### Calculated mean nearest-neighbour distance and band gap for crystals that contain zinc

For 9 crystals that contain zinc, the mean nearest-neighbour distance and band gap were calculated at the LDA level using CP2K. The results are collected in the following table. The mean atomic mass is not a result of the calculations. It follows directly from the chemical formula.

```
crystal     structure  mean nearest-neighbour distance (Å)  band gap (eV)  mean atomic mass (u)
Mg3Zn2CdO6         Cm                                1.973            1.4                    34
ZnP4           P2_1/c                                2.224            0.0                    38
ZnAlInO4         Imma                                1.957            2.2                    39
CaZn2CdO4        P3m1                                2.025            0.8                    43
MgZnSeS           R3m                                2.366            1.8                    50
Zn3PbS4          P3m1                                2.352            0.5                    66
Zn5PbSe3S3         Cm                                2.360            0.8                    72
ZnSnAs2           R3m                                2.470            0.0                    83
Zn3CdTe4           Pm                                2.628            1.1                   102
```

Of all entries, Zn3CdTe4 has the largest mean nearest-neighbour distance (2.628 Å) and ZnAlInO4 the smallest (1.957 Å). A higher mean atomic mass mostly goes with a larger mean nearest-neighbour distance in this table. Compare ZnAlInO4 and Mg3Zn2CdO6: the mean atomic mass is 39 u for ZnAlInO4 and 34 u for Mg3Zn2CdO6, so ZnAlInO4 has the higher mean atomic mass. Its mean nearest-neighbour distance, however, is smaller: 1.957 Å against 1.973 Å.